Band gap and density for a set of crystals of space group P-6m2 that contain nitrogen

We computed the band gap and density of 6 crystals of space group P-6m2 that contain nitrogen with GFN1-xTB in tblite. The values are listed below.

| crystal | band gap (eV) | density (g/cm³) |
|---|---|---|
| B2PN | 0.7 | 2.13 |
| AlB7N8 | 2.0 | 2.17 |
| BN | 4.0 | 2.23 |
| GaB3P2N2 | 0.3 | 2.95 |
| FeB3N4 | 0.0 | 2.95 |
| B3AsN2 | 0.0 | 3.43 |

Of all entries, B3AsN2 shows the highest density, at 3.43 g/cm³, while B2PN shows the lowest density, at 2.13 g/cm³. In most cases, a higher density goes together with a smaller band gap. BN is an exception to this trend: its density is higher than that of B2PN (2.23 g/cm³ against 2.13 g/cm³), yet its band gap is larger (4.0 eV against 0.7 eV).